# Computed values of effective electron mass and minimum direct gap for crystals of four elements

The following table contains effective electron mass and minimum direct gap for 15 crystals of four elements. The values were calculated with Quantum ESPRESSO 7.5 at the PBEsol level. The calculations were performed on structures previously relaxed at the PBE level. Mean atomic masses are obtained from the formulas alone and were not calculated.

```
crystal     structure  electron mass (mₑ)  mean atomic mass (u)  minimum direct gap (eV)
GaInBN3          P3m1               0.162                 39.56                    0.744
Al3GaIn2N6       P31m               0.168                 38.70                    1.352
CaCdAsI          Pmm2               0.223                 88.58                    1.351
Sr2AlSbO6       Fm-3m               0.277                 42.00                    1.805
Na6IBrO2       P4/mmm               0.279                 37.67                    1.854
CsBa2AsCl2      P-6m2               0.312                 92.23                    0.983
K6IBrO2        P4/mmm               0.331                 47.34                    0.904
LaNbPb2O6        C2/m               0.356                 74.22                    1.977
Sr2HfSnO6        I4/m               0.372                 56.84                    3.804
BaSrHf2O6      P4/mmm               0.483                 67.79                    3.930
LaYGa2O6       P4/mmm               0.541                 46.33                    3.067
Sr2TiSnO6        I4/m               0.599                 43.78                    2.866
BaLaGaO4         I4mm               0.620                 58.57                    3.165
Sr2CaMoO6       Fm-3m               0.849                 40.73                    2.074
LaYAl2O6          R32               1.279                 37.78                    4.564
```

The minimum direct gap is mostly larger where the effective electron mass is larger. Against this trend, the minimum direct gap of Sr2CaMoO6 (2.074 eV) is smaller than that of Sr2HfSnO6 (3.804 eV), even though the effective electron mass of Sr2CaMoO6 (0.849 mₑ) is larger than that of Sr2HfSnO6 (0.372 mₑ). The largest minimum direct gap in the table is found for LaYAl2O6 (4.564 eV), the smallest for GaInBN3 (0.744 eV).